The table below holds the density of states near the Fermi level and net spin moment per atom for 9 films that contain iron. All values are computed with revPBE in FLEUR MaX-R8.1. Before these calculations, the crystal structures were relaxed with PBEsol.

| crystal | crystal structure | film | DOS within 0.2 eV of the Fermi level (states/eV per atom) | net moment per atom (μB) |
|---|---|---|---|---|
| Al2FeNi3(110) | – | 12 Å, Fe at the surface | 0.63 | 0.602 |
| FeB(001) | Pnma | 7.9 Å | 0.63 | 0.851 |
| Ga2Fe3Ru3(110) | – | 8 Å, Ru at the surface | 0.96 | 0.902 |
| Fe2Ni3Pt3(111) | – | 8 Å, Pt at the surface | 0.76 | 1.072 |
| FeCo2Ge(110) | Heusler | 8.0 Å | 0.53 | 1.290 |
| FePt(11-20) | R-3m | 9.4 Å | 0.87 | 1.634 |
| Fe3Ge(111) | Cu3Au type | 4.1 Å | 1.00 | 1.724 |
| Fe3Ni(111) | Cu3Au type | 6.1 Å | 1.09 | 2.124 |
| FeCo(001) | – | 8 Å, Fe at the surface | 1.25 | 2.194 |

As a rule, the net spin moment per atom is larger where the density of states near the Fermi level is higher, though not in every case. Ga2Fe3Ru3(110) has a higher density of states near the Fermi level than FeCo2Ge(110) (0.96 states/eV per atom against 0.53 states/eV per atom), yet its net spin moment per atom is smaller (0.902 μB against 1.290 μB).